# Calculated band gaps of crystals of space group R3 that contain oxygen

Calculations with mBJ in VASP provided the band gaps of 8 crystals of space group R3 that contain oxygen, which are summarized in the table below. Before these calculations, all structures were relaxed with r2SCAN. Note on the table: the mean atomic mass follows from the formula and is not an output of the calculations.

| crystal | mean atomic mass (u) | band gap (eV) |
|---|---|---|
| ScAlSnPbO6 | 49 | 3.5 |
| LiTa2AgO6 | 57 | 2.8 |
| Li7TaO6 | 23 | 6.0 |
| Y2GaInO6 | 46 | 4.8 |
| LuYScAlO6 | 43 | 5.5 |
| LaLu2AlO6 | 61 | 4.4 |
| Lu3Al4InO12 | 47 | 5.2 |
| Li4Ta3NbO12 | 43 | 4.6 |

The band gap ranges from 2.8 eV for LiTa2AgO6 to 6.0 eV for Li7TaO6. There is a general tendency for the band gap to be smaller in crystals whose mean atomic mass is higher. Against this trend, Lu3Al4InO12 has a higher mean atomic mass than Li4Ta3NbO12 (47 u versus 43 u), and still the band gap of Lu3Al4InO12 is larger: 5.2 eV against 4.6 eV.